We calculated degree of spin polarisation near the Fermi level and volume per atom for 17 crystals that contain chromium. The method was rev-vdW-DF2 and the program was VASP. The results are collected in the table below.

| crystal | structure | degree of spin polarisation (%) | volume per atom (Å³) |
|---|---|---|---|
| CrSiSnO6 | R3 | 100 | 10.6 |
| Zn2CrSe4 | P-42m | 100 | 25.6 |
| Cr2SnPbO6 | P4mm | 100 | 12.8 |
| MnCrBr3Cl3 | R3 | 100 | 24.3 |
| CrRuCl6 | R3 | 97 | 21.5 |
| Cr2TeI2O | Pmm2 | 90 | 25.3 |
| CrMoTe4 | P-6m2 | 68 | 25.4 |
| CrAsCl | P3m1 | 66 | 19.8 |
| CrSbCl | P3m1 | 64 | 23.1 |
| CrNiCl6 | R3 | 54 | 21.1 |
| CrWSb2Cl2 | P-6m2 | 51 | 22.3 |
| CrTe2 | P-3m1 | 49 | 25.2 |
| CrPtS4 | P2/m | 41 | 17.5 |
| CrPtSe4 | P2/m | 33 | 20.4 |
| NbCrSe2S2 | P2/m | 17 | 19.5 |
| NbCrTe4 | P2/m | 7 | 26.1 |
| CrPTe3 | C2/m | 3 | 27.0 |

Put the volume per atom column next to the degree of spin polarisation near the Fermi level column and no pattern appears. In this set there is no clear link between them. The volume per atom alone does not fix the degree of spin polarisation near the Fermi level. CrRuCl6 and CrNiCl6 have a similar volume per atom, 21.5 Å³ and 21.1 Å³, and still a clearly different degree of spin polarisation near the Fermi level, 97 % and 54 %. Averaged over the 3 crystals that contain oxygen, the volume per atom is 16.2 Å³. Averaged over all other crystals, it is 22.8 Å³. The largest volume per atom in this set belongs to CrPTe3, and the smallest volume per atom belongs to CrSiSnO6. Their values are 27.0 Å³ and 10.6 Å³.

It is worth remembering that some of these crystals exist only on paper. Calculations of this kind cannot show whether all of them can be made.